Young's modulus, volume per atom, density and bulk modulus of crystals that contain aluminium

For 7 crystals that contain aluminium, Young's modulus, volume per atom, density and bulk modulus were calculated with AM05, using Quantum ESPRESSO. The results are tabulated below.

<table>
<tr><th>crystal</th><th>structure</th><th>Young's modulus (GPa)</th><th>volume per atom (Å³)</th><th>density (g/cm³)</th><th>bulk modulus (GPa)</th></tr>
<tr><td>AlCo</td><td>CsCl type</td><td>302.97</td><td>11.203</td><td>6.367</td><td>195.56</td></tr>
<tr><td>AlNi</td><td>CsCl type</td><td>215.42</td><td>11.677</td><td>6.092</td><td>176.12</td></tr>
<tr><td>AlRu</td><td>CsCl type</td><td>302.54</td><td>13.158</td><td>8.080</td><td>222.81</td></tr>
<tr><td>Li2AlPt</td><td>F-43m</td><td>106.54</td><td>13.452</td><td>7.282</td><td>90.62</td></tr>
<tr><td>Li2AlPd</td><td>F-43m</td><td>87.07</td><td>13.774</td><td>4.439</td><td>73.67</td></tr>
<tr><td>Al2Pt</td><td>antifluorite</td><td>112.90</td><td>17.073</td><td>8.074</td><td>140.07</td></tr>
<tr><td>AlP</td><td>zinc blende</td><td>116.90</td><td>20.606</td><td>2.335</td><td>84.64</td></tr>
</table>

As a rule, the bulk modulus is higher in crystals whose Young's modulus is higher. AlCo and AlRu go against this tendency. AlCo has the higher Young's modulus (302.97 GPa against 302.54 GPa), yet its bulk modulus is lower: 195.56 GPa against 222.81 GPa.